Calculated with LDA in GPAW 26.7.0, the band gaps of 8 crystals of space group P6_3/mmc that contain antimony are summarized in the following table. Unlike the other columns, the mean atomic mass is obtained from the formula rather than from the calculations.

```
crystal  mean atomic mass (u)  band gap (eV)
BaAuSb                  152.0          0.000
NiSb                     90.2          0.000
SrAuSb                  135.5          0.000
CaAuSb                  119.6          0.000
Li3Sb                    35.6          0.356
K3Sb                     59.8          0.431
BaLiSb                   88.7          0.481
Na3Sb                    47.7          0.508
```

The 3 crystals that contain gold have a mean band gap of 0.000 eV, compared with 0.355 eV for the rest. With few exceptions, the mean atomic mass is lower where the band gap is larger. For BaLiSb and Li3Sb, the trend does not hold: the band gap is 0.481 eV for BaLiSb and 0.356 eV for Li3Sb, whereas the mean atomic mass is 88.7 u and 35.6 u, respectively, so the mean atomic mass of BaLiSb is higher.